Using AM05 in VASP 6.6.1, we calculated the lattice parameter a and minimum direct gap of 9 crystals of space group R-3m that contain nitrogen, and the results are listed below.

```
crystal	a (Å)	minimum direct gap (eV)
MgCN2	3.271	4.65
Y4GaN5	3.378	1.03
Y2In3N5	3.384	1.35
Sc2AlIn2N5	3.171	1.90
Sc3GaN4	3.136	1.47
Sc3Al2N5	3.059	1.42
GaIn4N5	3.227	0.36
ScInN2	3.236	1.45
Sc4GaN5	3.142	1.25
```

For these crystals, minimum direct gap and lattice parameter a do not follow each other in any clear way.